### Results for crystals with the fluorite structure that contain fluorine: minimum direct gap, density and lattice parameter a

The table below gives the minimum direct gap, density and lattice parameter a of 7 crystals with the fluorite structure that contain fluorine, as calculated with PBE in GPAW 26.7.0.

```
crystal  minimum direct gap (eV)  density (g/cm³)  a (Å)
CdF2                         3.4              6.1   5.47
SnF2                         3.4              5.1   5.89
PbF2                         4.5              7.6   5.99
BaF2                         6.7              4.7   6.27
MgF2                         6.8              3.3   5.00
SrF2                         6.9              4.1   5.86
CaF2                         7.4              3.1   5.51
```

When one element is exchanged for heavier members of the same group, as in MgF2 6.8 eV, CaF2 7.4 eV, SrF2 6.9 eV, BaF2 6.7 eV, the minimum direct gap does not rise or fall throughout. A tendency can be seen for the density to be lower where the minimum direct gap is larger. This does not hold for PbF2 and SnF2. The minimum direct gap of PbF2 is larger (4.5 eV against 3.4 eV), but its density is higher, at 7.6 g/cm³ against 5.1 g/cm³.